Crystals that contain sulfur compared by effective electron mass, net spin moment per atom and formation energy

For 6 crystals that contain sulfur, the table gives effective electron mass, net spin moment per atom and formation energy. Everything in it was computed with r2SCAN in GPAW 26.7.0. The mean atomic mass isn't a calculated result. It follows directly from the formula.

```
crystal             mean atomic mass (u)  electron mass (mₑ)  net moment per atom (μB)  formation energy (eV/atom)
Rb2Co3S4 (Fmmm)                       53               1.089                      0.33                       -0.84
MnCu2SiS4 (Pmn2_1)                    42               1.130                      0.62                       -0.73
MnCu2GeS4 (Pmn2_1)                    48               1.160                      0.62                       -0.61
Mn2Cd4Se3S3 (P3m1)                    74               0.120                      0.83                       -0.84
Mn2SeSO8 (Amm2)                       29               0.535                      0.83                       -1.41
Mn2CdSe2S (Imm2)                      69               0.102                      1.67                       -0.87
```

The largest net spin moment per atom here belongs to Mn2CdSe2S, at 1.67 μB. The smallest net spin moment per atom belongs to Rb2Co3S4, at 0.33 μB. The effective electron mass and the net spin moment per atom tend to move in opposite directions here. Where the effective electron mass is larger, the net spin moment per atom is usually smaller. MnCu2GeS4 and Rb2Co3S4 go against it. The effective electron mass of MnCu2GeS4 is larger than that of Rb2Co3S4 (1.160 mₑ and 1.089 mₑ), but the net spin moment per atom of MnCu2GeS4 is larger: 0.62 μB compared with 0.33 μB. The 3 crystals that contain selenium have a mean net spin moment per atom of 1.11 μB. The rest come to 0.52 μB.